**Table of mean nearest-neighbour distance and minimum direct gap for single layers**

The table below lists the mean nearest-neighbour distance and minimum direct gap of 6 single layers, calculated with HSE06 in VASP.

| crystal | mean nearest-neighbour distance (Å) | minimum direct gap (eV) |
|---|---|---|
| InSnBiTe4 | 3.035 | 1.07 |
| InI3 | 2.927 | 2.98 |
| PbIF | 2.834 | 3.63 |
| PbBrF | 2.757 | 4.55 |
| PbClF | 2.705 | 5.35 |
| InBr3 | 2.694 | 4.27 |

Minimum direct gap and mean nearest-neighbour distance run roughly against each other: the crystals with a larger minimum direct gap mostly have a smaller mean nearest-neighbour distance. Exceptions exist, such as PbBrF compared with InBr3. The minimum direct gap of PbBrF (4.55 eV) is larger than that of InBr3 (4.27 eV), but its mean nearest-neighbour distance (2.757 Å) is larger than 2.694 Å.

In terms of minimum direct gap, PbClF comes out on top with 5.35 eV, and InSnBiTe4 at the bottom with 1.07 eV. When only the 3 crystals that contain lead are considered, the mean minimum direct gap is 4.51 eV. The rest average 2.77 eV.